**Computed defect formation energy, maximum shift of a host atom and outward shift of the neighbours for a set of tungsten vacancies**

Calculated values of defect formation energy, maximum shift of a host atom and outward shift of the neighbours are given for 8 tungsten vacancies. All calculations were carried out in the unnamed code at the PBE+D3(BJ) level.

```json
[
  {"crystal": "WMoS2O2", "crystal structure": "P-6m2", "defect": "W vacancy, cell of 23 atoms", "defect formation energy (eV)": 5.80, "max. shift of a host atom (Å)": 0.087, "mean outward shift of neighbours (Å)": -0.081},
  {"crystal": "ReW2MoS8", "crystal structure": "Pmm2", "defect": "W vacancy (site 1 of 2), cell of 23 atoms", "defect formation energy (eV)": 6.05, "max. shift of a host atom (Å)": 0.089, "mean outward shift of neighbours (Å)": -0.023},
  {"crystal": "W2SeS3", "crystal structure": "Pmm2", "defect": "W vacancy (site 4 of 4), cell of 23 atoms", "defect formation energy (eV)": 5.76, "max. shift of a host atom (Å)": 0.102, "mean outward shift of neighbours (Å)": -0.010},
  {"crystal": "W3MoS8", "crystal structure": "Imm2", "defect": "W vacancy (site 2 of 2), cell of 23 atoms", "defect formation energy (eV)": 6.16, "max. shift of a host atom (Å)": 0.422, "mean outward shift of neighbours (Å)": -0.010},
  {"crystal": "WMoS4", "crystal structure": "P-3m1", "defect": "W vacancy, cell of 47 atoms", "defect formation energy (eV)": 6.43, "max. shift of a host atom (Å)": 0.077, "mean outward shift of neighbours (Å)": -0.002},
  {"crystal": "WSeS", "crystal structure": "C2/m", "defect": "W vacancy (site 1 of 2), cell of 23 atoms", "defect formation energy (eV)": 5.19, "max. shift of a host atom (Å)": 0.478, "mean outward shift of neighbours (Å)": 0.000},
  {"crystal": "W4SeS7", "crystal structure": "P3m1", "defect": "W vacancy (site 1 of 4), cell of 47 atoms", "defect formation energy (eV)": 6.36, "max. shift of a host atom (Å)": 0.079, "mean outward shift of neighbours (Å)": 0.002},
  {"crystal": "WS2", "crystal structure": "P6_3/mmc", "defect": "W vacancy, +2.4% biaxial strain in the (0001) plane, cell of 23 atoms", "defect formation energy (eV)": 6.30, "max. shift of a host atom (Å)": 0.084, "mean outward shift of neighbours (Å)": 0.030}
]
```

- The smallest maximum shift of a host atom was calculated for the W vacancy in WMoS4, 0.077 Å, whereas the W vacancy in WSeS reaches the largest maximum shift of a host atom in the set, 0.478 Å.
- An inverse relation between defect formation energy and maximum shift of a host atom is observed: a higher defect formation energy mostly goes with a smaller maximum shift of a host atom.
- Compare the W vacancy in W3MoS8 and the W vacancy in WMoS2O2: the defect formation energy is higher for the W vacancy in W3MoS8 (6.16 eV against 5.80 eV), whereas the maximum shift of a host atom of the W vacancy in W3MoS8 is larger (0.422 Å against 0.087 Å). This does not follow the tendency.

Energies are given for neutral defects, with the pure elements as reference for the exchanged atoms.